# Results for crystals that contain tin: volumes per atom

Calculated volumes per atom (method CHGNet 0.3.0, code the chgnet package) are tabulated for 13 crystals that contain tin. Mean atomic masses are taken from the chemical formula, not calculated.

<table>
<tr><th>crystal</th><th>structure</th><th>volume per atom (Å³)</th><th>mean atomic mass (u)</th></tr>
<tr><td>MgSnO3</td><td>R-3</td><td>11.76</td><td>38.20</td></tr>
<tr><td>CaSn4O8</td><td>R-3m</td><td>16.67</td><td>49.45</td></tr>
<tr><td>CaSnO3</td><td>R3m</td><td>13.71</td><td>41.36</td></tr>
<tr><td>SnAs</td><td>rock salt</td><td>24.84</td><td>96.82</td></tr>
<tr><td>Na2CoSnO4</td><td>C2/m</td><td>11.84</td><td>35.95</td></tr>
<tr><td>ZrMn6Sn6</td><td>P6/mmm</td><td>17.41</td><td>87.16</td></tr>
<tr><td>La2Au2SnAs</td><td>P-6m2</td><td>25.38</td><td>144.23</td></tr>
<tr><td>NiCu3Ag2Sn2</td><td>Amm2</td><td>16.07</td><td>87.81</td></tr>
<tr><td>SnSiO4</td><td>I4_1/amd</td><td>11.16</td><td>35.13</td></tr>
<tr><td>CoSn</td><td>NiAs type</td><td>16.93</td><td>88.82</td></tr>
<tr><td>Si2Ge9Sn</td><td>P3m1</td><td>24.09</td><td>69.05</td></tr>
<tr><td>SnPbTe2</td><td>P4/mmm</td><td>34.18</td><td>145.28</td></tr>
<tr><td>SnO2</td><td>Pccn</td><td>18.60</td><td>50.24</td></tr>
</table>

A higher mean atomic mass mostly goes with a larger volume per atom. Compare NiCu3Ag2Sn2 and SnO2: mean atomic mass 87.81 u and 50.24 u, volume per atom 16.07 Å³ and 18.60 Å³. Despite the higher mean atomic mass, NiCu3Ag2Sn2 has the smaller volume per atom. Likewise, CoSn has a higher mean atomic mass than Si2Ge9Sn (88.82 u vs. 69.05 u) but the smaller volume per atom of the two (16.93 Å³ vs. 24.09 Å³). Averaged over the 6 crystals that contain oxygen, the volume per atom is 13.96 Å³, against 22.70 Å³ for the rest.